## Computed values of minimum direct gap, ionisation energy and electron affinity for sheets that contain sulfur

This table records the minimum direct gap, ionisation energy and electron affinity calculated for 8 sheets that contain sulfur. Quantum ESPRESSO was used with LDA throughout. All crystals were taken in structures that had already been relaxed with PBE+D3(BJ).

| crystal | form | minimum direct gap (eV) | ionisation energy (eV) | electron affinity (eV) |
|---|---|---|---|---|
| SnS2 | parallel, S over Sn | 1.4 | 6.9 | 5.7 |
| InS | turned 180°, S over S | 1.4 | 6.4 | 5.1 |
| Al2SeS | single layer | 2.6 | 6.2 | 4.2 |
| HfPtS4 | single layer | 1.0 | 6.2 | 5.4 |
| GaS | 3 layers | 1.7 | 6.0 | 4.3 |
| WS2 | turned 180°, S over S | 1.9 | 5.7 | 4.1 |
| TiS3 | single layer | 0.2 | 5.6 | 5.4 |
| In4Te2SeS | 2 layers | 0.9 | 5.5 | 4.8 |

Crystals with a larger electron affinity mostly had a smaller minimum direct gap. SnS2 and In4Te2SeS went against this. With an electron affinity of 5.7 eV, SnS2 exceeded In4Te2SeS, at 4.8 eV, yet the minimum direct gap of SnS2 was 1.4 eV and thus larger than the 0.9 eV of In4Te2SeS.